For 9 films that contain antimony, the table gives the mean nearest-neighbour distance and surface energy. These values come from calculations with MACE-MPA-0, carried out in MACE.

\begin{tabular}{lrrrr}
\hline
crystal & crystal structure & film & mean nearest-neighbour distance (Å) & surface energy (J/m²) \\
\hline
MgAgSb(110) & half-Heusler & 9.2 Å & 2.798 & 0.546 \\
InAlSb2(11-20) & R3m & 6.7 Å & 2.711 & 0.419 \\
Na2La2Sb2O(100) & Imm2 & 4.7 Å & 2.661 & 0.503 \\
Ni3Sn2Sb2(001) & C2/m & 5.1 Å & 2.569 & 0.621 \\
Al4BiSbAs2(11-20) & R3m & 8.5 Å & 2.524 & 0.451 \\
MnNiSb(110) & half-Heusler & 6.2 Å & 2.518 & 1.111 \\
TaFeSb(110) & half-Heusler & 14.7 Å & 2.513 & 1.613 \\
Fe2SbAsS2(010) & P-1 & 16.1 Å & 2.265 & 0.907 \\
SrSb2O6(10-11) & P-31m & 7.0 Å & 2.029 & 0.886 \\
\hline
\end{tabular}

- The highest surface energy in the table belongs to TaFeSb(110), at 1.613 J/m², and the lowest to InAlSb2(11-20), at 0.419 J/m².
- On the whole, crystals with a larger mean nearest-neighbour distance have a lower surface energy, though there are exceptions.
- The tendency does not always hold. For MgAgSb(110) the mean nearest-neighbour distance is 2.798 Å, for Al4BiSbAs2(11-20) it is 2.524 Å. The surface energy of MgAgSb(110) is 0.546 J/m², which is higher than the 0.451 J/m² of Al4BiSbAs2(11-20).
- Compare MnNiSb(110) with TaFeSb(110). The mean nearest-neighbour distance is almost equal (2.518 Å against 2.513 Å), while the surface energy is 1.111 J/m² for the one and 1.613 J/m² for the other.